Below are 11 crystals that contain tungsten with their minimum optical phonon frequency, minimum direct gap and maximum zone-centre phonon frequency without LO shift. Every value comes from a GFN1-xTB calculation in tblite.

<table>
<tr><th>crystal</th><th>structure</th><th>min. optical phonon at Γ (cm⁻¹)</th><th>minimum direct gap (eV)</th><th>max. phonon at Γ, no LO shift (cm⁻¹)</th></tr>
<tr><td>HfW3Se4S4</td><td>P-6m2</td><td>13.4</td><td>0.58</td><td>413.73</td></tr>
<tr><td>HfW3S8</td><td>P-6m2</td><td>15.2</td><td>0.50</td><td>424.69</td></tr>
<tr><td>W2SeS3</td><td>P-3m1</td><td>15.3</td><td>1.91</td><td>447.43</td></tr>
<tr><td>WMoSe2S2</td><td>P-6m2</td><td>20.2</td><td>1.42</td><td>436.19</td></tr>
<tr><td>WMoSe4</td><td>Pmmn</td><td>20.9</td><td>1.38</td><td>305.32</td></tr>
<tr><td>W2SeS3</td><td>Pmm2</td><td>23.0</td><td>1.65</td><td>443.67</td></tr>
<tr><td>WSe2</td><td>P6_3/mmc</td><td>23.6</td><td>1.97</td><td>310.74</td></tr>
<tr><td>WS2</td><td>P6_3/mmc</td><td>23.6</td><td>2.15</td><td>449.72</td></tr>
<tr><td>WMoSe3S</td><td>Cm</td><td>91.9</td><td>1.48</td><td>380.93</td></tr>
<tr><td>WSeS</td><td>R3m</td><td>214.2</td><td>2.14</td><td>418.43</td></tr>
<tr><td>WS2</td><td>R3m</td><td>309.8</td><td>2.16</td><td>444.90</td></tr>
</table>

Crystals with a larger minimum direct gap mostly have a higher minimum optical phonon frequency as well. Compare W2SeS3 (P-3m1) with WMoSe4: a larger minimum direct gap for W2SeS3 (P-3m1) (1.91 eV against 1.38 eV) comes with a lower minimum optical phonon frequency (15.3 cm⁻¹ against 20.9 cm⁻¹).